### Crystals that contain magnesium: calculated density, basal-plane lattice thermal conductivity at 300 K and mean nearest-neighbour distance

The density, basal-plane lattice thermal conductivity at 300 K and mean nearest-neighbour distance of 13 crystals that contain magnesium have been calculated with PET-OMAD-S, using UPET. The results are collected in the following table. The mean atomic mass in the table is not a result of the calculations but follows from the formula.

```
crystal            density (g/cm³)  basal-plane lattice thermal conductivity at 300 K (W/(m K))  mean nearest-neighbour distance (Å)  mean atomic mass (u)
MgHgTe2 (P3m1)                 5.9                                                            1                                2.799                   120
MgCd2Se3 (P3m1)                4.9                                                            5                                2.603                    81
MgCdSe2 (I-42d)                4.5                                                            4                                2.586                    74
KLiMgTe2 (I-4m2)               3.6                                                            1                                2.992                    65
MgAg2SnS4 (I-42m)              4.4                                                            2                                2.448                    61
MgCd2S3 (P3m1)                 4.0                                                           11                                2.483                    58
MgCd3O4 (P-4m2)                5.9                                                           12                                2.116                    53
Mg3HgS4 (P-4m2)                3.6                                                            4                                2.457                    50
MgBeSe2 (P-4m2)                3.8                                                           26                                2.337                    48
MgCdO2 (I-42d)                 5.0                                                           14                                2.032                    42
MgZn3O4 (P-4m2)                5.0                                                           32                                1.972                    36
Mg2CdO3 (I4/mmm)               5.3                                                            7                                2.114                    35
MgGeN2 (R-3m)                  5.5                                                           22                                2.079                    31
```

- A clear difference in basal-plane lattice thermal conductivity at 300 K is found between Mg2CdO3 (7 W/(m K)) and MgGeN2 (22 W/(m K)), despite a nearly identical mean nearest-neighbour distance of 2.114 Å and 2.079 Å.
- Crystals with a larger mean nearest-neighbour distance tend to have a lower basal-plane lattice thermal conductivity at 300 K.
- One exception is given by MgCd2Se3, whose mean nearest-neighbour distance (2.603 Å) is larger than that of MgAg2SnS4 (2.448 Å) while its basal-plane lattice thermal conductivity at 300 K (5 W/(m K)) is higher than that of MgAg2SnS4 (2 W/(m K)).